This table reports calculated density, volume per atom and longitudinal speed of sound for 12 crystals of space group Pm-3m that contain oxygen. The calculations used PBEsol in Quantum ESPRESSO 7.5.

<table>
<tr><th>crystal</th><th>density (g/cm³)</th><th>volume per atom (Å³)</th><th>longitudinal speed of sound (km/s)</th></tr>
<tr><td>Cr3GaO</td><td>7.43</td><td>10.81</td><td>7.442</td></tr>
<tr><td>Na3IO</td><td>3.44</td><td>20.43</td><td>4.231</td></tr>
<tr><td>Ca3GeO</td><td>3.40</td><td>20.37</td><td>6.285</td></tr>
<tr><td>Sr4SO3</td><td>4.53</td><td>19.72</td><td>5.559</td></tr>
<tr><td>Ba4SeO3</td><td>5.52</td><td>25.42</td><td>4.280</td></tr>
<tr><td>Na8S3O</td><td>1.98</td><td>20.68</td><td>5.298</td></tr>
<tr><td>Ca3SiO</td><td>2.70</td><td>20.21</td><td>7.148</td></tr>
<tr><td>SrMg3O4</td><td>3.93</td><td>11.87</td><td>7.921</td></tr>
<tr><td>BaMg3O4</td><td>4.16</td><td>13.68</td><td>6.819</td></tr>
<tr><td>Na8SeO3</td><td>2.53</td><td>17.01</td><td>5.060</td></tr>
<tr><td>Sr4SeO3</td><td>4.77</td><td>20.78</td><td>5.212</td></tr>
<tr><td>NbO</td><td>7.37</td><td>12.27</td><td>8.081</td></tr>
</table>

The lowest longitudinal speed of sound in the table is that of Na3IO (4.231 km/s), and the highest longitudinal speed of sound is that of NbO (8.081 km/s). Across the table, longitudinal speed of sound and volume per atom tend to run in opposite directions: crystals with a higher longitudinal speed of sound mostly have a smaller volume per atom. The tendency does not hold for Ca3GeO relative to Na8SeO3: with 6.285 km/s against 5.060 km/s, Ca3GeO has the higher longitudinal speed of sound, but its volume per atom of 20.37 Å³ is larger than that of Na8SeO3, 17.01 Å³. Averaged over the 3 crystals that contain selenium, the longitudinal speed of sound is 4.851 km/s. For the remaining crystals, the mean is 6.532 km/s.